The table lists the band gaps of 10 crystals that contain bismuth, as calculated with r2SCAN+rVV10 in VASP 6.6.1. The crystal structures had previously been relaxed with PBE+D3(BJ). The mean atomic mass listed in the table is obtained from the formula alone.

```
crystal        structure  band gap (eV)  mean atomic mass (u)
Sr2MgCu2Bi2O8     I4/mmm          0.000                  58.2
CdBiClO2          P2_1/m          3.373                  77.8
VBiAs2Cl2             Pm          0.000                  80.1
CuBiI2Br2           P2/m          0.522                 114.4
BiIO              P4/nmm          1.918                 117.3
Bi4Te3S3              Cm          0.590                 131.5
GaBiI              P-3m1          0.000                 135.2
Bi2Sb2Te5Se           Cm          0.212                 137.8
Bi4Te4SeS           C2/m          0.281                 145.7
Bi7AsSe4            P3m1          0.000                 154.5
```

In the present data, the band gap and the mean atomic mass are not related in any evident way. Averaged over the 3 crystals that contain oxygen, the band gap is 1.764 eV, compared with 0.229 eV for the rest of the table.